# Band gap and mean nearest-neighbour distance across crystals of four elements

For 11 crystals of four elements I calculated the band gap and mean nearest-neighbour distance with r2SCAN, using GPAW 26.7.0, and collected the results below. The mean atomic mass is simply taken from each formula and isn't part of the calculated results.

\begin{tabular}{lrrr}
\hline
crystal & mean atomic mass (u) & band gap (eV) & mean nearest-neighbour distance (Å) \\
\hline
Cs2PdPt2Se4 (Fmmm) & 119.8 & 1.01 & 2.751 \\
ZnPbTeSe (P3m1) & 119.8 & 0.96 & 2.683 \\
Cd4TeSeS2 (P3m1) & 90.0 & 0.41 & 2.605 \\
Ba2ScNbSe6 (Fm-3m) & 88.6 & 0.00 & 2.782 \\
ZnCd3Se2S2 (Cm) & 78.1 & 1.41 & 2.468 \\
AlGa2As2P (P3m1) & 57.9 & 1.56 & 2.417 \\
La2HfTiO7 (Imma) & 56.0 & 3.52 & 2.094 \\
CoNiSiGe (Pmm2) & 54.6 & 0.00 & 2.352 \\
SrGeTeS6 (P-31m) & 53.4 & 0.00 & 2.512 \\
BaSr2Zr3O9 (P4/mmm) & 48.7 & 3.81 & 2.243 \\
MgSnB2O6 (R-3) & 26.1 & 4.79 & 1.519 \\
\hline
\end{tabular}

On the whole, band gap goes down as mean nearest-neighbour distance goes up: where the mean nearest-neighbour distance is larger, the band gap tends to be smaller. This does not hold for Cs2PdPt2Se4 and CoNiSiGe, though: the mean nearest-neighbour distance of Cs2PdPt2Se4 is larger (2.751 Å compared with 2.352 Å), yet its band gap is larger than that of CoNiSiGe (1.01 eV compared with 0.00 eV). Mean band gap: 4.04 eV for the 3 crystals that contain oxygen, 0.67 eV for all others.